## Results for crystals of space group P3_121: mean nearest-neighbour distance, density and band gap

Using CP2K with LDA, we calculated the mean nearest-neighbour distance, density and band gap of 8 crystals of space group P3_121. The table summarizes the values. The mean atomic mass column follows from the chemical formula and does not depend on the calculations.

```
crystal,mean atomic mass (u),mean nearest-neighbour distance (Å),density (g/cm³),band gap (eV)
HgS,116.33,2.65,9.7,0.00
CdSe,95.69,2.60,6.7,0.34
Se,78.97,2.46,5.7,0.27
SiSe2,62.01,2.29,4.3,1.29
CO2,14.67,1.38,3.5,6.17
B2O3,13.92,1.37,2.7,6.37
SiS2,30.74,2.13,2.5,2.05
TiO2,26.62,1.79,2.3,3.40
```

The largest mean nearest-neighbour distance in the table belongs to HgS (2.65 Å), and the smallest belongs to B2O3 (1.37 Å). Sorted by mean atomic mass, the crystals fall in exactly the same order as when sorted by mean nearest-neighbour distance, with no exceptions.